**Calculated outward shift of the neighbours and maximum atomic spin moment of aluminium vacancies**

Here you'll find 11 aluminium vacancies. For each, the outward shift of the neighbours and maximum atomic spin moment were calculated with PBE in VASP.

| crystal | crystal structure | defect | mean outward shift of neighbours (Å) | max. spin moment of an atom (μB) |
|---|---|---|---|---|
| Al5Co4Ni | P4/m | Al vacancy (8-fold site), cell of 29 atoms | 0.0 | 0.03 |
| Al2CoRh | P4/mmm | Al vacancy, cell of 31 atoms | 0.0 | 0.00 |
| AlInO3 | P6_3/mmc | Al vacancy, cell of 29 atoms | 0.2 | 0.48 |
| AlGaIn2N4 | P3m1 | Al vacancy, cell of 31 atoms | 0.3 | 0.45 |
| GaAlP2 | P3m1 | Al vacancy, cell of 35 atoms | -0.1 | 0.20 |
| MgAl2O4 | spinel | Al vacancy, cell of 27 atoms | 0.2 | 0.38 |
| Al2InN3 | Cm | Al vacancy (site 2 of 4), cell of 35 atoms | 0.3 | 0.44 |
| GaAlN2 | P3m1 | Al vacancy, cell of 35 atoms | 0.2 | 0.45 |
| Al2GaN3 | P3m1 | Al vacancy (site 2 of 4), cell of 47 atoms | 0.2 | 0.45 |
| Al4InSb5 | R3m | Al vacancy (site 1 of 4), cell of 29 atoms | -0.2 | 0.09 |
| Al3InO6 | R3 | Al vacancy (site 2 of 3), cell of 39 atoms | 0.2 | 0.32 |

The largest maximum atomic spin moment in the table belongs to the Al vacancy in AlInO3, at 0.48 μB, and the smallest maximum atomic spin moment belongs to the Al vacancy in Al2CoRh, at 0.00 μB. On the whole, a larger maximum atomic spin moment goes along with a larger outward shift of the neighbours in this table. The Al vacancy in AlInO3 and the Al vacancy in Al2InN3 go against the trend. With 0.48 μB against 0.44 μB, the Al vacancy in AlInO3 has the larger maximum atomic spin moment, yet its outward shift of the neighbours of 0.2 Å is smaller than the 0.3 Å of the Al vacancy in Al2InN3. The Al vacancy in Al4InSb5 and the Al vacancy in Al2CoRh also go against the trend. The Al vacancy in Al4InSb5 has the larger maximum atomic spin moment (0.09 μB against 0.00 μB), yet its outward shift of the neighbours is smaller (-0.2 Å against 0.0 Å). On average, the maximum atomic spin moment is 0.45 μB for the 4 crystals that contain nitrogen and 0.21 μB for the rest.